### Fermi velocity, density of states near the Fermi level and maximum atomic spin moment in a set of crystals of three elements

For 11 crystals of three elements, the Fermi velocity, density of states near the Fermi level and maximum atomic spin moment were calculated with revPBE, using GPAW 26.7.0, and are listed in the table. Structural relaxation was done beforehand, with PBE.

```
crystal            mean Fermi velocity (×10⁵ m/s)  DOS within 0.2 eV of the Fermi level (states/eV per atom)  max. spin moment of an atom (μB)
Co2NiIr (Pmmm)                               2.42                                                      1.513                               1.6
FeCoNi2 (F-43m)                              2.25                                                      1.107                               2.7
Co2AgRu (P3m1)                               3.07                                                      0.962                               1.8
FeCo2Pd (P4mm)                               3.40                                                      0.844                               2.8
FeCo2Ni (P4mm)                               3.35                                                      0.834                               2.6
MnFeNi2 (P4/mmm)                             3.46                                                      0.757                               3.3
GaFe2Co (P4/mmm)                             2.36                                                      0.718                               2.5
FeCoB2 (Amm2)                                2.06                                                      0.625                               1.0
MnAlGa2 (Heusler)                            6.55                                                      0.549                               3.5
MnMoP2 (P-3m1)                               3.77                                                      0.525                               1.8
MnAlPt2 (Heusler)                            6.68                                                      0.484                               3.7
```

On the whole, the maximum atomic spin moment and the Fermi velocity rise together: a larger maximum atomic spin moment mostly goes with a higher Fermi velocity. One exception is FeCoNi2. Its maximum atomic spin moment of 2.7 μB is larger than the 1.8 μB of MnMoP2, but its Fermi velocity, 2.25 ×10⁵ m/s, is lower than that of MnMoP2, 3.77 ×10⁵ m/s.

The largest maximum atomic spin moment in the table belongs to MnAlPt2, at 3.7 μB, and the smallest to FeCoB2, at 1.0 μB. The mean maximum atomic spin moment is 3.1 μB among the 4 crystals that contain manganese and 2.1 μB among those that do not.